Electron affinity, minimum direct gap and ionisation energy across films with (11-20) faces

Below are 7 films with (11-20) faces. For each, electron affinity, minimum direct gap and ionisation energy were computed with revPBE+D3(BJ) in GPAW. All crystal structures had been relaxed with PBEsol before these calculations.

```
crystal              crystal structure                     film  electron affinity (eV)  minimum direct gap (eV)  ionisation energy (eV)
GaSb(11-20)                   wurtzite                    8.6 Å                     3.7                      1.4                   4.703
Cd2AsCl(11-20)                    P3m1                    8.9 Å                     4.2                      0.8                   5.018
Mg5Zn5Se6O4(11-20)                   –   10 Å, O at the surface                     3.4                      1.9                   5.234
HgCdSe2(11-20)                    P3m1                    8.7 Å                     4.3                      1.2                   5.512
Mg5Zn5Te4Se6(11-20)                  –  10 Å, Te at the surface                     3.2                      2.4                   5.649
MgZnSe2(11-20)                       –  10 Å, Se at the surface                     3.4                      2.4                   5.863
MgCdSe2(11-20)                     R3m                    4.3 Å                     3.3                      2.7                   6.010
```

Crystals with a larger electron affinity tend to have a smaller minimum direct gap. One exception is HgCdSe2(11-20). Its electron affinity is larger than that of Cd2AsCl(11-20), 4.3 eV against 4.2 eV. Yet its minimum direct gap is larger, 1.2 eV against 0.8 eV. At the top for minimum direct gap stands MgCdSe2(11-20), with 2.7 eV. At the bottom stands Cd2AsCl(11-20), with 0.8 eV.